MACE-MPA-0 calculations in MACE supplied the Debye temperature and minimum optical phonon frequency of the 9 crystals that contain oxygen in the following table.

| crystal | structure | elastic Debye temperature (K) | min. optical phonon at Γ (cm⁻¹) |
|---|---|---|---|
| Zn2CdSnO4 | Pm | 197.8 | 58 |
| Pt3PO4F3 | R3 | 199.4 | 46 |
| LaNdO3 | P3m1 | 311.2 | 96 |
| La2CdSiO6 | R-3 | 347.0 | 93 |
| Hg2Ir2O7 | Fd-3m | 356.0 | 70 |
| HfWO5 | C2 | 397.9 | 72 |
| LaSc2AlO6 | R3 | 518.0 | 80 |
| Hf2SiGeO8 | Cmm2 | 592.1 | 102 |
| Mg3Al2SnO8 | Cm | 628.0 | 124 |

- Mg3Al2SnO8 shows the highest minimum optical phonon frequency in the table (124 cm⁻¹), Pt3PO4F3 the lowest (46 cm⁻¹).
- On the whole, the Debye temperature is higher where the minimum optical phonon frequency is higher.
- LaNdO3 and HfWO5 do not fit the pattern. With 96 cm⁻¹, LaNdO3 has a higher minimum optical phonon frequency than HfWO5 with 72 cm⁻¹, yet the Debye temperature of LaNdO3 (311.2 K) is lower than that of HfWO5 (397.9 K).